# Crystals of space group Pmm2 and their mean nearest-neighbour distance, minimum optical phonon frequency and Debye temperature

The table below lists mean nearest-neighbour distance, minimum optical phonon frequency and Debye temperature for 10 crystals of space group Pmm2. All values are calculated, using MACE-MPA-0 in MACE 0.3.16.

| crystal | mean nearest-neighbour distance (Å) | min. optical phonon at Γ (cm⁻¹) | elastic Debye temperature (K) |
|---|---|---|---|
| HfTiNb2N4 | 2.1880 | 125 | 643 |
| Fe3Co2Ni7 | 2.5002 | 109 | 498 |
| RbLiTa2O6 | 2.0370 | 72 | 462 |
| Ti2Al3Rh | 2.7077 | 69 | 443 |
| Pt2WMo | 2.7264 | 81 | 367 |
| CoNiPt2 | 2.5503 | 91 | 322 |
| Al2Ni6BiSb | 2.4181 | 34 | 315 |
| Be3CdTe3Se | 2.4260 | 55 | 285 |
| Ti2PdPt | 2.7386 | 74 | 261 |
| AlAg6Sn | 2.8940 | 54 | 193 |

HfTiNb2N4 has the highest minimum optical phonon frequency, at 125 cm⁻¹. Al2Ni6BiSb has the lowest, at 34 cm⁻¹. Crystals with a higher Debye temperature mostly have a higher minimum optical phonon frequency as well. It's a tendency, not a rule. RbLiTa2O6 and CoNiPt2 go against this. RbLiTa2O6 has the higher Debye temperature of the two (462 K against 322 K), but its minimum optical phonon frequency is lower: 72 cm⁻¹ against 91 cm⁻¹. Ti2Al3Rh and Ti2PdPt are another exception. Ti2Al3Rh has the higher Debye temperature, 443 K against 261 K. Still, its minimum optical phonon frequency is lower, 69 cm⁻¹ against 74 cm⁻¹.